**Band gap, elastic constant C13 and volume per atom of crystals of three elements**

The table lists the band gap, elastic constant C13 and volume per atom of 11 crystals of three elements. All values were calculated with rVV10 in the unnamed code.

| crystal | structure | band gap (eV) | C13 (GPa) | volume per atom (Å³) |
|---|---|---|---|---|
| MgSnO2 | P4mm | 1.5 | 8.0 | 18.11 |
| NbRuS4 | P-6m2 | 0.0 | 12.1 | 19.12 |
| Sn3I5Br | P3m1 | 1.5 | 12.5 | 40.38 |
| WMoS4 | P-6m2 | 0.8 | 12.9 | 18.57 |
| WMoSe4 | P-6m2 | 0.8 | 14.1 | 21.36 |
| TaSbS4 | P-6m2 | 0.0 | 14.7 | 21.82 |
| CdAsSe3 | R-3 | 0.5 | 15.8 | 26.58 |
| CrCo2S4 | P-42m | 0.0 | 20.1 | 18.99 |
| SnBiBr | P3m1 | 0.0 | 20.3 | 31.19 |
| NbPt3S8 | P-3m1 | 0.0 | 26.5 | 19.99 |
| Ga2Fe2O5 | P-3m1 | 0.0 | 63.8 | 11.42 |

- The range of elastic constant C13 runs from 8.0 GPa for MgSnO2 up to 63.8 GPa for Ga2Fe2O5.
- Crystals with a larger band gap tend to have a lower elastic constant C13.
- Compare CdAsSe3 and NbRuS4. The band gap is 0.5 eV for CdAsSe3 and 0.0 eV for NbRuS4, so CdAsSe3 has the larger band gap. Still, its elastic constant C13 of 15.8 GPa is higher than the 12.1 GPa of NbRuS4.